## Results for sheets that contain tellurium: density of states near the Fermi level, energy above the bulk and layer spacing

I ran r2SCAN+rVV10 calculations in the unnamed plane-wave code for 8 sheets that contain tellurium, and the table gives the resulting density of states near the Fermi level, energy above the bulk and layer spacing.

| crystal | form | DOS within 0.2 eV of the Fermi level (states/eV per atom) | energy above the bulk (J/m²) | layer spacing (Å) |
|---|---|---|---|---|
| Ti2Te2C | 3 layers | 0.76 | 0.376 | 6.62 |
| CrTe2 | 2 layers | 0.47 | 0.504 | 6.17 |
| MnGeTe3 | 2 layers | 0.42 | 0.352 | 6.88 |
| ReWTeS3 | 2 layers | 0.42 | 0.389 | 6.31 |
| Ge2Te3 | 4 layers | 0.35 | 0.347 | 7.08 |
| Zr2TiTe6 | 2 layers | 0.28 | 0.361 | 6.74 |
| SnPbTeSe2 | 3 layers | 0.28 | 0.388 | 10.12 |
| Si2Te | 2 layers | 0.07 | 0.335 | 10.17 |

There was a general tendency for a higher density of states near the Fermi level to go with a smaller layer spacing. Ge2Te3 and Zr2TiTe6 did not fit this. The density of states near the Fermi level of Ge2Te3 was higher (0.35 states/eV per atom against 0.28 states/eV per atom), but its layer spacing was larger, 7.08 Å against 6.74 Å.